A comparison of degree of spin polarisation near the Fermi level and density across crystals that contain manganese

This section turns to 10 crystals that contain manganese, whose degree of spin polarisation near the Fermi level and density were computed with PBEsol as implemented in VASP 6.6.1 and are listed in the table that follows.

```json
[
  {"crystal": "Mg4MnN4", "structure": "P-43m", "degree of spin polarisation (%)": 100.0, "density (g/cm³)": 3.16},
  {"crystal": "MgMnGe2N4", "structure": "Cm", "degree of spin polarisation (%)": 58.0, "density (g/cm³)": 4.46},
  {"crystal": "MgMn2CdO4", "structure": "Pm", "degree of spin polarisation (%)": 71.6, "density (g/cm³)": 4.79},
  {"crystal": "MnCu3N", "structure": "P4/mmm", "degree of spin polarisation (%)": 50.7, "density (g/cm³)": 7.81},
  {"crystal": "La2MnCoO6", "structure": "R-3", "degree of spin polarisation (%)": 79.5, "density (g/cm³)": 7.17},
  {"crystal": "Mn3ZnGe2", "structure": "P6/mmm", "degree of spin polarisation (%)": 7.4, "density (g/cm³)": 7.20},
  {"crystal": "MnN", "structure": "wurtzite", "degree of spin polarisation (%)": 42.4, "density (g/cm³)": 6.02},
  {"crystal": "MnFeNi3Pd3", "structure": "P4mm", "degree of spin polarisation (%)": 37.5, "density (g/cm³)": 10.06},
  {"crystal": "KMnCu3S4", "structure": "P-43m", "degree of spin polarisation (%)": 100.0, "density (g/cm³)": 3.75},
  {"crystal": "MnPd5", "structure": "Cmmm", "degree of spin polarisation (%)": 12.7, "density (g/cm³)": 11.30}
]
```

Of all the crystals listed, MnPd5 shows the highest density (11.30 g/cm³), while the lowest density belongs to Mg4MnN4 (3.16 g/cm³). Broadly speaking, the degree of spin polarisation near the Fermi level falls as the density rises in this set, so that crystals with a higher density mostly show a lower degree of spin polarisation near the Fermi level. The comparison between La2MnCoO6 and MgMnGe2N4 does not fit this picture. The density of La2MnCoO6 is 7.17 g/cm³, higher than the 4.46 g/cm³ of MgMnGe2N4, but the degree of spin polarisation near the Fermi level of La2MnCoO6 is higher, at 79.5 % compared with 58.0 %. Although the density of La2MnCoO6 (7.17 g/cm³) is almost identical to that of Mn3ZnGe2 (7.20 g/cm³), the two differ markedly in degree of spin polarisation near the Fermi level, with 79.5 % against 7.4 %. The mean density is 4.14 g/cm³ among the 3 crystals that contain magnesium and 7.62 g/cm³ among those that do not.